### Table of electron affinity and effective hole mass for sheets that contain selenium

The table below collects the electron affinity and effective hole mass for 7 sheets that contain selenium. Every value comes from a PBEsol calculation carried out in VASP 6.6.1.

| crystal | electron affinity (eV) | hole mass (mₑ) |
|---|---|---|
| TiSeS | 5.814 | 0.4 |
| ScSbTeSe2 | 5.104 | 0.4 |
| HgSbSeS2 | 4.803 | 0.5 |
| GaIn3Se3S | 4.540 | 0.3 |
| InCuP2Se6 | 4.456 | 0.5 |
| In2SeS | 4.415 | 3.8 |
| AlInSe2 | 3.784 | 3.1 |

As a rule, though not without exceptions, the crystals whose effective hole mass is larger are those whose electron affinity is smaller. One departure from this trend is TiSeS: its effective hole mass of 0.4 mₑ is larger than that of GaIn3Se3S (0.3 mₑ), yet its electron affinity, 5.814 eV, is larger than the 4.540 eV of GaIn3Se3S. Among the crystals listed, the largest effective hole mass belongs to In2SeS (3.8 mₑ) and the smallest effective hole mass to GaIn3Se3S (0.3 mₑ).